Surface energy and electron affinity of films with (11-20) faces

The table below lists surface energy and electron affinity for 13 films with (11-20) faces, all calculated with PBEsol in GPAW.

```
crystal          crystal structure   film  surface energy (J/m²)  electron affinity (eV)
Al2CS(11-20)                   R3m  6.9 Å                   1.31                   3.821
In2CO(11-20)                 P-6m2  3.9 Å                   0.79                   4.628
BaTlSiH(11-20)                P3m1  6.8 Å                   0.74                   3.656
YCuTe2(11-20)                 P3m1  6.4 Å                   0.60                   4.031
Sr2PH(11-20)                  P3m1  4.4 Å                   0.55                   1.784
ZnS(11-20)                  P6_3mc  9.5 Å                   0.51                   3.584
Zn2SeS(11-20)                 P3m1  5.8 Å                   0.44                   3.529
HfTeO(11-20)                  P3m1  3.5 Å                   0.41                   3.863
Ge2SnSe3(11-20)               P3m1  8.0 Å                   0.32                   4.112
MgZn2Te3(11-20)               P3m1  8.7 Å                   0.32                   3.415
ZnHgS2(11-20)                  R3m  7.9 Å                   0.30                   4.475
Cd2AsCl(11-20)                 R3m  8.8 Å                   0.15                   4.380
AlBSbAs(11-20)                P3m1  5.6 Å                   0.10                   4.063
```

Across these crystals, surface energies and electron affinities vary without evident connection. Al2CS(11-20) shows the highest surface energy in the table (1.31 J/m²), while AlBSbAs(11-20) shows the lowest (0.10 J/m²).